Each row of the table is one of 8 point defects in crystals that contain antimony. The columns give maximum gap near the Fermi level, change in volume per atom and distance to the site's neighbours, calculated with PBE+D3(BJ) and the program VASP.

| crystal | crystal structure | defect | max. gap near the Fermi level (eV) | change in volume (%) | mean distance to neighbours (Å) |
|---|---|---|---|---|---|
| Sb2Te2Se | R3m | Si-doped, cell of 35 atoms | 0.2 | −1.271 | 2.762 |
| BiSbTeSe2 | R3m | 25% As | 0.3 | −3.191 | 3.026 |
| Bi3SbTe6 | Cm | Zr-doped, cell of 30 atoms | 0.3 | −1.010 | 2.938 |
| ScSbTeSe2 | R3m | I-doped, cell of 35 atoms | 0.5 | 1.213 | 3.143 |
| Sb2Te2S | R3m | As-doped, cell of 35 atoms | 0.5 | −1.497 | 2.972 |
| BiSbSe2Br2 | P2_1/m | As-doped, cell of 24 atoms | 0.8 | −0.808 | 2.727 |
| SbSI | Pnma | Bi-doped, cell of 24 atoms | 1.5 | 0.456 | 2.739 |
| SbOF | Pnma | Se-doped, cell of 24 atoms | 2.4 | 6.063 | 2.600 |

The change in volume per atom and the maximum gap near the Fermi level go roughly hand in hand here. A larger change in volume per atom generally comes with a larger maximum gap near the Fermi level. An exception to the trend: Zr-doped Bi3SbTe6 has a larger change in volume per atom than As-doped Sb2Te2S (−1.010 % against −1.497 %), but a smaller maximum gap near the Fermi level (0.3 eV against 0.5 eV).